Results: ionisation energy, minimum direct gap and electron affinity of films with (001) faces

Below are the ionisation energy, minimum direct gap and electron affinity of 20 films with (001) faces. Every value was computed with r2SCAN using VASP 6.6.1. The crystal structures were relaxed beforehand with PBE.

| crystal | crystal structure | film | ionisation energy (eV) | minimum direct gap (eV) | electron affinity (eV) |
|---|---|---|---|---|---|
| KF(001) | rock salt | 16.3 Å | 6.3 | 6.00 | 0.3 |
| RbBH4(001) | F-43m | 13.9 Å | 6.9 | 6.38 | 0.5 |
| SnF2(001) | P4_12_12 | 10.6 Å | 5.8 | 3.55 | 2.3 |
| MgS(001) | rock salt | 7.8 Å | 5.8 | 3.90 | 2.4 |
| Sc2AlN3(001) | I4/mmm | 19.6 Å | 3.2 | 0.54 | 2.7 |
| LuN(001) | rock salt | 14.3 Å | 3.5 | 0.62 | 2.9 |
| LaNbO4(001) | I4_1/a | 14.7 Å | 7.2 | 4.42 | 2.9 |
| ScN(001) | rock salt | 6.8 Å | 3.6 | 0.54 | 3.1 |
| SnSe(001) | rock salt | 6.0 Å | 4.3 | 0.98 | 3.3 |
| Ge(001) | P4_32_12 | 5.4 Å, H-capped | 5.4 | 2.23 | 3.3 |
| PbSe(001) | rock salt | 18.6 Å | 4.7 | 1.18 | 3.5 |
| ZnAs(001) | Pbca | 3.8 Å | 4.9 | 1.63 | 3.6 |
| CdSb(001) | Pbca | 8.7 Å | 4.7 | 1.00 | 3.7 |
| Si(001) | Cmcm | 6.4 Å, H-capped | 4.7 | 1.00 | 3.7 |
| Si2Ge(001) | C2/c | 16.2 Å, H-capped | 4.6 | 0.98 | 3.7 |
| AgCl(001) | rock salt | 16.8 Å | 5.8 | 2.67 | 4.2 |
| Ta3N5(001) | Cmcm | 5.2 Å | 5.4 | 1.11 | 4.4 |
| TiWO4(001) | P2_1/c | 5.0 Å | 5.0 | 0.57 | 4.4 |
| SnSe2(001) | Fd-3m | 5.5 Å | 5.8 | 1.01 | 4.9 |
| SnO2(001) | Pbcn | 7.9 Å | 7.6 | 0.97 | 6.6 |

- On the whole, crystals with a larger minimum direct gap also have a higher ionisation energy, though the trend is not strict.
- One exception is Ge(001) against SnO2(001): Ge(001) has the larger minimum direct gap (2.23 eV against 0.97 eV), yet its ionisation energy is lower, at 5.4 eV compared with 7.6 eV.
- Averaged over the 4 entries that contain nitrogen, the ionisation energy comes to 3.9 eV, against 5.6 eV for the remaining crystals.